Table of density, mean nearest-neighbour distance and band gap for crystals of three elements

The table below covers 17 crystals of three elements. Its columns give the density, mean nearest-neighbour distance and band gap. None of these values was measured. They come from WC calculations in SIESTA. No calculation is behind the mean atomic mass. You can read it off the formula.

```
crystal,structure,mean atomic mass (u),density (g/cm³),mean nearest-neighbour distance (Å),band gap (eV)
Ge2SiN4,I-42d,32.77,4.997,1.783,2.43
Ta5Nb3N8,Amm2,80.97,12.748,2.197,0.00
KNO2,Cm,21.28,1.893,1.662,2.39
ZnAg6Si,Pmm2,92.59,9.454,2.749,0.00
HfTiC2,C2/m,62.59,9.253,2.208,0.00
Ga3As2N,P3m1,62.17,5.378,2.220,0.00
LuYN2,P-3m1,72.97,8.818,2.391,0.00
HfTiO4,Cmmm,48.39,7.051,1.985,2.07
CdSiO3,R32,37.70,6.068,1.902,1.61
NaLaO2,R-3m,48.47,5.040,2.478,3.97
Cd2SeS,P-4m2,83.96,5.344,2.547,0.82
Sr3P2O8,R-3m,34.83,4.625,1.769,5.64
Si5GeN8,F-43m,23.22,4.455,1.845,3.38
LiPdSn2,Heusler,87.69,7.662,2.912,0.00
NiPdB,Pmn2_1,58.64,8.787,2.006,0.00
ZrCdN2,R-3m,57.91,7.531,2.286,1.64
MgPb2Br6,P-3m1,102.01,5.580,2.933,2.61
```

Compare the band gap with the density. On the whole, a larger band gap comes with a lower density. The tendency does not always hold. For NaLaO2 the band gap is 3.97 eV, for KNO2 it is 2.39 eV. The density of NaLaO2 is 5.040 g/cm³, which is higher than the 1.893 g/cm³ of KNO2. The mean band gap is 3.14 eV for the 5 crystals that contain oxygen. It is 0.91 eV for all the others.